Calculations with PBEsol in Quantum ESPRESSO provided the volume per atom and product of resistivity and mean free path of 7 crystals of two elements, which are listed in the table below.

```
crystal   structure  volume per atom (Å³)  resistivity × mean free path (×10⁻¹⁶ Ω m²)
LiSc           C2/m                20.725                                       13.94
ZnPt        WC type                14.247                                        7.36
CrMo           Cmmm                13.368                                        5.79
YS        rock salt                20.317                                        9.75
TiRh3    Cu3Au type                13.731                                        6.95
Cu2Pt        I4/mmm                12.545                                        8.06
Ca2N           R-3m                23.195                                       31.65
```

The table shows a tendency for the product of resistivity and mean free path to be larger in crystals whose volume per atom is larger. The trend does not hold for TiRh3 and Cu2Pt. Although the volume per atom of TiRh3 is larger, at 13.731 Å³ compared with 12.545 Å³, its product of resistivity and mean free path is smaller: 6.95 ×10⁻¹⁶ Ω m² against 8.06 ×10⁻¹⁶ Ω m². Among these crystals, Ca2N has the largest volume per atom, at 23.195 Å³, and Cu2Pt the smallest, at 12.545 Å³.